The table lists the change in volume per atom and distance to the site's neighbours of 8 point defects in crystals that contain arsenic. All values were calculated with PET-MAD-S 1.6 in UPET.

\begin{tabular}{lrrrr}
\hline
crystal & crystal structure & defect & change in volume (\%) & mean distance to neighbours (Å) \\
\hline
GaInAs2 & P3m1 & Al-doped, −1.5\% biaxial strain in the (0001) plane, cell of 36 atoms & 0.0 & 2.497 \\
TaAs2 & C2/m & 12.5\% P & -1.7 & 2.674 \\
ScAlInAs3 & P3m1 & 8.33\% C & -3.1 & 2.424 \\
BaAgAs & P6\_3/mmc & Zn-doped, cell of 24 atoms & -0.2 & 2.550 \\
Ga3SbAsP & P3m1 & Bi-doped, cell of 24 atoms & 0.9 & 2.641 \\
BiAsSe & Pnma & Te-doped, cell of 24 atoms & 1.3 & 2.841 \\
AlAs & wurtzite & P-doped, cell of 36 atoms & -0.6 & 2.404 \\
InAs & Cmc2\_1 & 25\% Te, +1.2\% biaxial strain in the (11-20) plane & 5.4 & 2.881 \\
\hline
\end{tabular}

Crystals with a larger distance to the site's neighbours mostly have a larger change in volume per atom as well. TaAs2 with 12.5% P and Al-doped GaInAs2 go against this tendency. The distance to the site's neighbours of TaAs2 with 12.5% P is larger, at 2.674 Å against 2.497 Å. Yet its change in volume per atom is smaller, at -1.7 % against 0.0 %. Among these crystals, the change in volume per atom is largest for InAs with 25% Te (5.4 %). It is smallest for ScAlInAs3 with 8.33% C (-3.1 %).